The following table contains calculated values of the density and effective hole mass for 6 crystals that contain tantalum. The calculations were carried out in GPAW 26.7.0 with PBE.

```
crystal    structure  density (g/cm³)  hole mass (mₑ)
TaPb2BiO6      Fm-3m            9.415           0.337
Ta2Zn2O7       Fd-3m            7.371           1.285
Na2TaSbO6     P2_1/c            6.196           2.975
TaInSi2O8      I-4m2            6.062           2.495
LaTaGe2O8      I-4m2            6.260           0.929
YTaO4          I-4m2            6.181           2.919
```

The lowest density is obtained for TaInSi2O8, with 6.062 g/cm³, and the highest for TaPb2BiO6, with 9.415 g/cm³. For most entries, a higher density is accompanied by a smaller effective hole mass. This does not hold for Na2TaSbO6 and TaInSi2O8. The density of Na2TaSbO6 is higher (6.196 g/cm³ against 6.062 g/cm³), but its effective hole mass is larger (2.975 mₑ against 2.495 mₑ). The calculations do not establish that every crystal listed can be made. Some are hypothetical and exist only on paper.